We calculated the elastic constant C12 and transverse speed of sound of 10 crystals that contain magnesium with SevenNet-0 in SevenNet. The results are collected in the table below. The mean atomic mass in the table is not a result of the calculations. It follows directly from the chemical formula. Calculations of this kind do not show whether all of these crystals can be made. Some of them exist only on paper.

```
crystal,C12 (GPa),mean atomic mass (u),transverse speed of sound (km/s)
Cs3MgBr5 (I4/mcm),7,91.4,1.03
Mg2Sb (antifluorite),30,56.8,1.73
Mg6TeSe5 (P3m1),34,55.7,2.27
Mg4TeSeS2 (R3m),33,46.0,2.46
MgZn2CdO4 (P3m1),91,41.4,2.49
CaMgGe (half-Heusler),20,45.7,2.74
MgZnSiGeO6 (R3),142,28.6,3.83
Mg4SiSnO8 (F-43m),108,26.6,4.16
Mg2SiGeO6 (R3),140,24.5,4.70
Mg2TiSiO6 (R3),139,22.1,4.72
```

The mean atomic mass and the transverse speed of sound tend to move in opposite directions: a higher mean atomic mass usually goes with a lower transverse speed of sound. The tendency does not hold for CaMgGe and MgZn2CdO4. For CaMgGe, the mean atomic mass is 45.7 u and the transverse speed of sound is 2.74 km/s. For MgZn2CdO4, they are 41.4 u and 2.49 km/s. So CaMgGe has the higher mean atomic mass but the higher transverse speed of sound. If we take the 4 crystals that contain silicon, their average transverse speed of sound is 4.35 km/s. The remaining crystals average 2.12 km/s. Among these crystals, the transverse speed of sound ranges from 1.03 km/s for Cs3MgBr5 to 4.72 km/s for Mg2TiSiO6.